Crystals of space group R-3m: mean nearest-neighbour distance and density

We now look at 10 crystals of space group R-3m. Their mean nearest-neighbour distance and density, as given below, come from PET-OMat-S calculations carried out in UPET 0.3.1. We should keep in mind that the mean atomic mass comes from the formula alone, not from the calculations.

\begin{tabular}{lrrr}
\hline
crystal & mean atomic mass (u) & mean nearest-neighbour distance (Å) & density (g/cm³) \\
\hline
ZrHf3C4 & 84 & 2.3267 & 11.1 \\
KLaSe2 & 84 & 3.1275 & 4.2 \\
Al3Cu & 36 & 2.6332 & 4.0 \\
Li5Cd2 & 37 & 2.8422 & 3.4 \\
Co3NiSi8 & 38 & 2.3050 & 4.9 \\
GaInP2 & 62 & 2.6324 & 5.3 \\
Rb4PdPtF12 & 48 & 2.2126 & 4.3 \\
Hf2Ta3C5 & 96 & 2.2595 & 13.6 \\
MgCd3Se4 & 85 & 2.8361 & 6.1 \\
Bi4Te3 & 174 & 3.1289 & 8.1 \\
\hline
\end{tabular}

There is a general tendency for the density to be higher in crystals whose mean atomic mass is higher. An exception appears with KLaSe2 and Co3NiSi8. The density of KLaSe2 is lower (4.2 g/cm³, against 4.9 g/cm³ for Co3NiSi8), even though KLaSe2 has the higher mean atomic mass (84 u, against 38 u). Comparing KLaSe2 with Co3NiSi8, we find the heavier atoms in KLaSe2, but also the larger volume per atom: 32.932 Å³, compared with 12.869 Å³. The extra volume more than compensates, and that alone makes KLaSe2 the less dense of the two.